The formation energy and volume per atom of 14 crystals that contain indium were calculated with PBE+D3(BJ) in SIESTA 5.4.2 and are gathered in the table that follows. Mean atomic masses are listed for reference. They follow from the formulas rather than from the calculations. Not all of the crystals listed here are necessarily accessible in practice, since calculations of this kind do not settle that question, and some exist only on paper.

| crystal | structure | formation energy (eV/atom) | mean atomic mass (u) | volume per atom (Å³) |
|---|---|---|---|---|
| In4Te2SeS | P3m1 | −0.401 | 103.2 | 32.0 |
| AlGaIn2Sb3As | Amm2 | −0.107 | 95.8 | 30.6 |
| In4Se3S | P-3m1 | −0.534 | 91.0 | 28.7 |
| AlIn7As8 | P-42m | −0.227 | 89.4 | 28.2 |
| AlGa2In3Se4S2 | Cm | −0.601 | 74.2 | 25.8 |
| In4Ag3AuI4N4 | C2 | 0.078 | 96.5 | 24.6 |
| AlIn2P3 | I-4m2 | −0.301 | 58.3 | 23.9 |
| AlInP2 | F-43m | −0.357 | 50.9 | 23.1 |
| In2CS | P3m1 | 0.200 | 68.4 | 21.2 |
| Sr2InSbO6 | P4/mmm | −2.091 | 50.8 | 14.2 |
| Al2GaIn3N6 | Cm | −0.640 | 46.0 | 13.2 |
| InAlN2 | Cm | −0.779 | 42.5 | 13.0 |
| LiInF4 | R-3m | −2.818 | 33.0 | 11.8 |
| AlInO3 | R-3c | −2.315 | 38.0 | 10.1 |

As a rule, though with exceptions, a crystal whose mean atomic mass is higher also has a larger volume per atom. Among the crystals that break the pattern are In4Ag3AuI4N4 and In4Se3S, where a higher mean atomic mass for In4Ag3AuI4N4 (96.5 u against 91.0 u) goes with a smaller volume per atom (24.6 Å³ against 28.7 Å³). The largest volume per atom in the set belongs to In4Te2SeS (32.0 Å³), and the smallest belongs to AlInO3 (10.1 Å³).